Calculated volume per atom and lattice parameter b of crystals of space group Amm2 that contain oxygen

Calculated with TPSS in VASP, the volume per atom and lattice parameter b of 14 crystals of space group Amm2 that contain oxygen are collected in the table below.

```
crystal     volume per atom (Å³)  b (Å)
ScPb2BiO6                 14.860  5.949
BaCaZr2O6                 14.629  5.878
ScTaSn2O6                 13.868  5.845
Ba2HfTiO6                 13.861  5.831
ScNbPb2O6                 14.060  5.831
BaCaHf2O6                 14.214  5.830
Ba2ScTaO6                 14.159  5.830
Ba3ZrTi2O9                13.769  5.826
ScTaGe2O6                 13.378  5.819
BaCaSn2O6                 13.941  5.801
Ba3HfTi2O9                13.605  5.799
Ba3Ti2SnO9                13.488  5.775
BaCaTi2O6                 12.313  5.585
KLaTi2O6                  12.100  5.546
```

Where the lattice parameter b is larger, the volume per atom is usually larger too. With a lattice parameter b of 5.845 Å, ScTaSn2O6 exceeds BaCaHf2O6 (5.830 Å) in this respect, yet the volume per atom of ScTaSn2O6, 13.868 Å³, is smaller than that of BaCaHf2O6, 14.214 Å³. Of all entries, ScPb2BiO6 shows the largest volume per atom and KLaTi2O6 the smallest, with 14.860 Å³ and 12.100 Å³ respectively. Of the entries, 6 contain titanium, and their mean volume per atom is 13.189 Å³, compared with 14.139 Å³ for the remaining crystals.